# Crystals of space group Pm that contain tellurium: band gaps

We calculated the band gaps of 8 crystals of space group Pm that contain tellurium with LDA, using GPAW, and collect the values below. The crystal structures had been relaxed with rev-vdW-DF2 before these calculations. The mean atomic mass column is computed from the chemical formula alone.

| crystal | band gap (eV) | mean atomic mass (u) |
|---|---|---|
| WMoTe2Se2 | 0.91 | 115.49 |
| MoSn3Te2Se6 | 0.00 | 98.43 |
| WMo3Te4Se4 | 0.61 | 108.16 |
| W3MoTe4Se4 | 0.83 | 122.81 |
| Pb8Te2Se5S | 0.19 | 146.23 |
| Ge5Sn3TeSe7 | 0.49 | 87.48 |
| Ge2Sn2Te3Se | 0.17 | 105.56 |
| TaMoTe4 | 0.00 | 131.22 |

We find no clear link between the band gap and the mean atomic mass for this set of crystals. The 3 crystals that contain tungsten have a mean band gap of 0.78 eV, the others one of 0.17 eV.

With LDA, calculated band gaps usually fall below measured values.